11 crystals of space group Imm2 that contain sulfur, each with its density and mean nearest-neighbour distance. The numbers come from my SevenNet-l3i5 calculations in SevenNet.

| crystal | density (g/cm³) | mean nearest-neighbour distance (Å) |
|---|---|---|
| Cu2SnS3 | 4.6 | 2.33 |
| MoSnTe2S2 | 5.2 | 2.56 |
| Zn3Se2S | 4.8 | 2.40 |
| Cd5TeSe2S2 | 5.1 | 2.64 |
| GeAs2Te2S2 | 4.6 | 2.47 |
| LiNbSO | 3.8 | 2.13 |
| Mg3Zn4Se4S3 | 3.8 | 2.45 |
| Zn5TeSe2S2 | 4.8 | 2.43 |
| Hg5TeSe2S2 | 7.4 | 2.66 |
| MgCd2S3 | 3.8 | 2.50 |
| Cd3TeSeS | 5.2 | 2.67 |

- The mean nearest-neighbour distance is largest for Cd3TeSeS, with 2.67 Å, and smallest for LiNbSO, with 2.13 Å.
- Crystals with a higher density mostly have a larger mean nearest-neighbour distance too.
- One exception: Zn3Se2S has a higher density than MgCd2S3, 4.8 g/cm³ against 3.8 g/cm³, but its mean nearest-neighbour distance is smaller, 2.40 Å against 2.50 Å.
- Cu2SnS3 and Mg3Zn4Se4S3 break the tendency too. Cu2SnS3 has the higher density (4.6 g/cm³ against 3.8 g/cm³), yet its mean nearest-neighbour distance is smaller (2.33 Å against 2.45 Å).
- The mean nearest-neighbour distance increases steadily along Zn5TeSe2S2 2.43 Å, Cd5TeSe2S2 2.64 Å, Hg5TeSe2S2 2.66 Å, where only one element changes, down its group.

These results say nothing about whether each crystal can actually be made, and some have never left paper.